## Table of minimum direct gaps for crystals that contain hydrogen

The following minimum direct gaps of 12 crystals that contain hydrogen were calculated with ABINIT 10.8.3 at the G0W0@PBE level. All crystal structures are those relaxed with PBEsol before the present runs. The mean atomic mass is not a calculated result but follows from the formula.

\begin{tabular}{lrr}
\hline
crystal & mean atomic mass (u) & minimum direct gap (eV) \\
\hline
MgHF (half-Heusler) & 14.8 & 7.1 \\
NaH (rock salt) & 12.0 & 7.0 \\
KH (rock salt) & 20.1 & 6.1 \\
BeH2 (rutile) & 3.7 & 6.0 \\
NaHO (P2\_1/m) & 13.3 & 5.9 \\
CsSrH3 (cubic perovskite) & 44.7 & 4.9 \\
LiH (rock salt) & 4.0 & 4.8 \\
CsH (CsCl type) & 67.0 & 4.5 \\
Ca2HN (P-3m1) & 23.8 & 2.6 \\
KCuH2O2 (Pm) & 22.8 & 2.1 \\
La2HSe2I (Pmm2) & 93.9 & 1.1 \\
BaTlSiH (P3m1) & 92.7 & 0.3 \\
\hline
\end{tabular}

Crystals with a larger minimum direct gap mostly have a lower mean atomic mass, though not without exception. KH and LiH go against this tendency: KH has the larger minimum direct gap (6.1 eV against 4.8 eV), yet its mean atomic mass is higher (20.1 u against 4.0 u). MgHF has the largest minimum direct gap in the table (7.1 eV), and BaTlSiH has the smallest minimum direct gap (0.3 eV). The series LiH 4.8 eV, NaH 7.0 eV, KH 6.1 eV replaces one element by the next in its group, but the minimum direct gap shows no steady direction.